### A table of calculated longitudinal speed of sound and Young's modulus for crystals that contain bromine

For 8 crystals that contain bromine, the longitudinal speed of sound and Young's modulus were computed at the PET-MAD-S 1.6 level with UPET. The values are given in the table.

| crystal | structure | longitudinal speed of sound (km/s) | Young's modulus (GPa) |
|---|---|---|---|
| CuAg3Br4 | P-43m | 2.771 | 10 |
| NbGaBr6 | R-3 | 2.069 | 15 |
| K2PbBr6 | P4/mnc | 2.299 | 16 |
| CsPbBr3 | cubic perovskite | 2.598 | 22 |
| Ca3BBr3N2 | R32 | 3.550 | 31 |
| NaLiBrCl | R3m | 4.122 | 39 |
| Zn2CdBr4F2 | I4/mmm | 3.637 | 41 |
| Li2BrCl | P4/mmm | 4.513 | 50 |

Of the crystals listed, Li2BrCl had the highest longitudinal speed of sound (4.513 km/s) and NbGaBr6 the lowest (2.069 km/s). Across the table, the longitudinal speed of sound and the Young's modulus mostly increased together. One deviation concerned CuAg3Br4 and K2PbBr6. Although CuAg3Br4 had the higher longitudinal speed of sound, with 2.771 km/s against 2.299 km/s, its Young's modulus (10 GPa) was lower than that of K2PbBr6 (16 GPa).